# Results for crystals of three elements: density and volume per atom

The table below lists the density and volume per atom of 6 crystals of three elements, which I calculated with rev-vdW-DF2 in VASP. The mean atomic mass was derived from the formula rather than from the runs.

```
crystal   structure  mean atomic mass (u)  density (g/cm³)  volume per atom (Å³)
HgCdSe2        P3m1                   118             6.59                  29.7
Al4Sb3P       P-43m                    63             3.84                  27.3
ZrWTe4         P2/m                   131             8.05                  27.0
Cd3Sn5S8       Fmm2                    74             4.97                  24.8
TiSn2S6        C2/m                    53             4.03                  21.9
LaAl3Hg        I4mm                    84             6.41                  21.8
```

Crystals with a higher mean atomic mass mostly had a higher density as well. One exception was Al4Sb3P: its mean atomic mass was higher than that of TiSn2S6 (63 u against 53 u), yet its density was lower (3.84 g/cm³ against 4.03 g/cm³).

Although the atoms of Al4Sb3P were heavier on average, its density was lower than that of TiSn2S6. The volume per atom explained this: 27.3 Å³ for Al4Sb3P compared with 21.9 Å³ for TiSn2S6. Since density is mass over that volume, the extra room outweighed the heavier atoms. The lowest density belonged to Al4Sb3P (3.84 g/cm³) and the highest density to ZrWTe4 (8.05 g/cm³).